Comparison of minimum direct gaps across crystals of space group R3m

This page collects the minimum direct gaps of 10 crystals of space group R3m, as calculated with SCAN in GPAW. For the structures, we used geometries relaxed with PBE. The mean atomic mass was worked out from the formula of each crystal, not from the calculations.

| crystal | minimum direct gap (eV) | mean atomic mass (u) |
|---|---|---|
| MgCdTe2 | 1.6 | 97.98 |
| CsKICl | 4.3 | 83.59 |
| CsLiICl | 4.1 | 75.55 |
| TaGaC2 | 1.9 | 68.67 |
| Si3Sn | 0.6 | 50.74 |
| BaTiO3 | 3.5 | 46.64 |
| Al2AsP | 2.6 | 39.96 |
| Si3Ge | 1.4 | 39.22 |
| GeSiC2 | 2.3 | 31.18 |
| MgZnO2 | 2.1 | 30.42 |

CsKICl has the largest minimum direct gap in the table, at 4.3 eV, while Si3Sn has the smallest minimum direct gap, at 0.6 eV. Across these crystals, the mean atomic mass and the minimum direct gap do not appear to be related in any obvious way. The 3 crystals that contain silicon have a mean minimum direct gap of 1.4 eV, compared with 2.9 eV for the rest.